For 15 crystals that contain selenium, band gap, mean nearest-neighbour distance, density and formation energy were computed using r2SCAN in VASP 6.6.1, and the results are collected below.

\begin{tabular}{lrrrrr}
\hline
crystal & structure & band gap (eV) & mean nearest-neighbour distance (Å) & density (g/cm³) & formation energy (eV/atom) \\
\hline
Rb2Li2SeS & P2\_1/m & 3.17 & 2.8054 & 3.273 & -1.40 \\
Al2CuPSe2 & I-4m2 & 1.32 & 2.3880 & 4.000 & -0.75 \\
Mg2ZnCdSe4 & C2/m & 0.99 & 2.7178 & 5.433 & -1.00 \\
NaAgSe & P4/mmm & 0.42 & 2.8285 & 4.948 & -0.67 \\
Mg3SiSe & P3m1 & 0.21 & 2.6395 & 2.696 & -0.42 \\
Zn2CdHg5Se4S4 & Amm2 & 0.18 & 2.4916 & 6.774 & -0.44 \\
BaSrSn2Se6 & Imm2 & 0.00 & 2.7990 & 5.348 & -1.07 \\
CdWSe4 & Pnc2 & 0.00 & 2.5185 & 7.173 & -0.25 \\
Cd3Pb3Se4S2 & P4mm & 0.00 & 2.7805 & 7.234 & -0.63 \\
CdAg2SnSe4 & Ama2 & 0.00 & 2.5770 & 5.590 & -0.32 \\
Cd4Te2SeS & P4/mmm & 0.00 & 2.9238 & 6.755 & -0.47 \\
Hg2SeS & R-3m & 0.00 & 2.8042 & 9.470 & -0.07 \\
Hg6Te5Se & P2/m & 0.00 & 2.8220 & 9.067 & -0.07 \\
MgCdHg8Se10 & P3m1 & 0.00 & 2.6639 & 7.168 & -0.40 \\
CsHgSe & Cmcm & 0.00 & 3.1310 & 5.982 & -0.54 \\
\hline
\end{tabular}

Sorting by formation energy puts the crystals roughly, but not strictly, in order of rising density. CdAg2SnSe4 and Cd3Pb3Se4S2 go against this: CdAg2SnSe4 has the higher formation energy (-0.32 eV/atom against -0.63 eV/atom), yet its density is lower, 5.590 g/cm³ against 7.234 g/cm³. Mg3SiSe is a further exception: its formation energy of -0.42 eV/atom is higher than the -1.00 eV/atom of Mg2ZnCdSe4, yet its density, 2.696 g/cm³, is lower than that of Mg2ZnCdSe4 (5.433 g/cm³). Splitting the table, the 5 crystals that contain mercury give a mean formation energy of -0.30 eV/atom, and the remaining ones -0.70 eV/atom.